**Computed work function and surface energy for films with (001) faces**

The table lists the work function and surface energy of 8 films with (001) faces. All values were calculated with PBE in GPAW 26.7.0.

| crystal | crystal structure | film | work function (eV) | surface energy (J/m²) |
|---|---|---|---|---|
| Al2CuAg2(001) | C2/m | 4.6 Å | 4.2 | 1.00 |
| AlCu3(001) | Pmmn | 4.6 Å | 4.7 | 1.22 |
| NiB(001) | Cmcm | 6.0 Å | 5.2 | 2.49 |
| W2MoSi6(001) | Immm | 9.7 Å | 4.9 | 2.68 |
| Sn(001) | Cmce | 12.9 Å | 4.0 | 0.32 |
| CaSi(001) | Cmcm | 9.7 Å | 3.4 | 0.77 |
| OsSi(001) | P2_13 | 12.0 Å | 4.9 | 2.70 |
| PdBi2(001) | C2/m | 22.4 Å | 4.1 | 0.39 |

The highest surface energy in the table is that of OsSi(001), 2.70 J/m². The lowest is that of Sn(001), 0.32 J/m². Crystals with a larger work function mostly have a higher surface energy as well. For NiB(001) and OsSi(001) the order is not as expected. NiB(001) has a larger work function (5.2 eV against 4.9 eV) and a lower surface energy (2.49 J/m² against 2.70 J/m²). For the 3 crystals that contain silicon, the mean surface energy is 2.05 J/m², against 1.08 J/m² for the rest.